Calculations with r2SCAN in the unnamed plane-wave code were carried out for 10 crystals of space group Cmcm. The resulting band gap, mean nearest-neighbour distance and minimum optical phonon frequency are summarized in the table.

\begin{tabular}{lrrr}
\hline
crystal & band gap (eV) & mean nearest-neighbour distance (Å) & min. optical phonon at Γ (cm⁻¹) \\
\hline
MgGeO3 & 3.7 & 1.9288 & 128.0 \\
K2CrO4 & 3.4 & 1.9471 & -32.8 \\
Zr3N2O3 & 3.3 & 2.1051 & 114.0 \\
CrAg2O4 & 1.3 & 1.8330 & 32.3 \\
ZrCu2 & 0.0 & 2.5936 & 65.5 \\
MoB & 0.0 & 2.0812 & 203.1 \\
NbSi2 & 0.0 & 2.5163 & 113.7 \\
ZrSn2 & 0.0 & 2.9737 & 70.1 \\
BaSi & 0.0 & 2.9571 & 76.1 \\
NiB & 0.0 & 1.9337 & 204.4 \\
\hline
\end{tabular}

The highest minimum optical phonon frequency in the table is found for NiB (204.4 cm⁻¹), and the lowest minimum optical phonon frequency for K2CrO4 (−32.8 cm⁻¹). The band gap and the minimum optical phonon frequency do not appear to be related in any systematic way here. By convention, imaginary phonon frequencies are reported here with a negative sign. Any such value means that the structure is not stable in this form.